Formation energy, density and volume per atom calculated for crystals of space group Ama2

We calculated the formation energy, density and volume per atom of 10 crystals of space group Ama2 with SevenNet-l3i5 in SevenNet. The results are collected in the table.

<table>
<tr><th>crystal</th><th>formation energy (eV/atom)</th><th>density (g/cm³)</th><th>volume per atom (Å³)</th></tr>
<tr><td>Cu2HgSnTe4</td><td>-0.16</td><td>6.398</td><td>31.04</td></tr>
<tr><td>CdCu2SiTe4</td><td>-0.17</td><td>5.635</td><td>28.66</td></tr>
<tr><td>Mg6BiSbAs2</td><td>-0.39</td><td>3.786</td><td>27.47</td></tr>
<tr><td>MgAg2SnS4</td><td>-0.54</td><td>4.104</td><td>24.63</td></tr>
<tr><td>ZnGeAs2</td><td>-0.14</td><td>5.044</td><td>23.69</td></tr>
<tr><td>ZnSiAs2</td><td>-0.15</td><td>4.491</td><td>22.49</td></tr>
<tr><td>WMo</td><td>-0.05</td><td>14.408</td><td>16.12</td></tr>
<tr><td>SiO2</td><td>-2.80</td><td>2.097</td><td>15.86</td></tr>
<tr><td>Ni2AuSn</td><td>-0.06</td><td>11.782</td><td>15.26</td></tr>
<tr><td>Al2PbO4</td><td>-2.50</td><td>5.242</td><td>14.71</td></tr>
</table>

WMo shows the highest formation energy in the table, -0.05 eV/atom, while SiO2 shows the lowest, -2.80 eV/atom. As a tendency, the density is higher for the crystals with a higher formation energy. Mg6BiSbAs2 and Al2PbO4 run against this tendency. The formation energy is -0.39 eV/atom for Mg6BiSbAs2 and -2.50 eV/atom for Al2PbO4, but the density of Mg6BiSbAs2, 3.786 g/cm³, is lower than that of Al2PbO4, 5.242 g/cm³.